**Density, net spin moment per atom and mean nearest-neighbour distance of crystals of three elements**

Using the unnamed code with r2SCAN, we computed the density, net spin moment per atom and mean nearest-neighbour distance of 6 crystals of three elements. The table summarizes the results.

```
crystal          density (g/cm³)  net moment per atom (μB)  mean nearest-neighbour distance (Å)
SrRuO3 (I4/mcm)             6.48                      0.40                                2.099
CdCoO2 (P4/nmm)             7.43                      0.75                                2.078
TiCrN2 (P4/mmm)             5.76                      0.64                                2.089
TiCr3N4 (Pm-3m)             5.89                      1.05                                2.092
KGdTe2 (R-3m)               5.16                      1.75                                3.232
Ti3VS8 (Immm)               3.25                      0.08                                2.351
```

The highest density in the table belongs to CdCoO2 (7.43 g/cm³), the lowest to Ti3VS8 (3.25 g/cm³). As the mean nearest-neighbour distance rises, the density mostly drops, though not in every case. Despite a mean nearest-neighbour distance of 2.099 Å, larger than the 2.089 Å of TiCrN2, SrRuO3 has a density of 6.48 g/cm³, which is higher than the 5.76 g/cm³ of TiCrN2.